Computed density and formation energy in crystals of four elements

Calculations with PBEsol, performed in VASP, provide the density and formation energy of the 9 crystals of four elements gathered in the following table.

\begin{tabular}{lrr}
\hline
crystal & density (g/cm³) & formation energy (eV/atom) \\
\hline
La6In8ICl (I4/m) & 7.17 & -0.87 \\
ZrTaV2N4 (R-3m) & 9.08 & -1.32 \\
Mg3CdTe3Se (P4/mmm) & 5.39 & -0.74 \\
Ge3Bi2Te3Se3 (C2/m) & 6.88 & -0.15 \\
GaIn2BTe6 (P-6m2) & 6.11 & 0.19 \\
Zr3HfNb2N6 (P3m1) & 8.86 & -1.72 \\
ZnCdNiSn (P3m1) & 7.94 & -0.04 \\
Al2Ga2SnO8 (C2/m) & 5.10 & -2.36 \\
Al4As2PN (P-42m) & 3.42 & -0.53 \\
\hline
\end{tabular}

The density ranges from 3.42 g/cm³ for Al4As2PN to 9.08 g/cm³ for ZrTaV2N4. For these crystals, the formation energy and the density appear to vary independently of one another.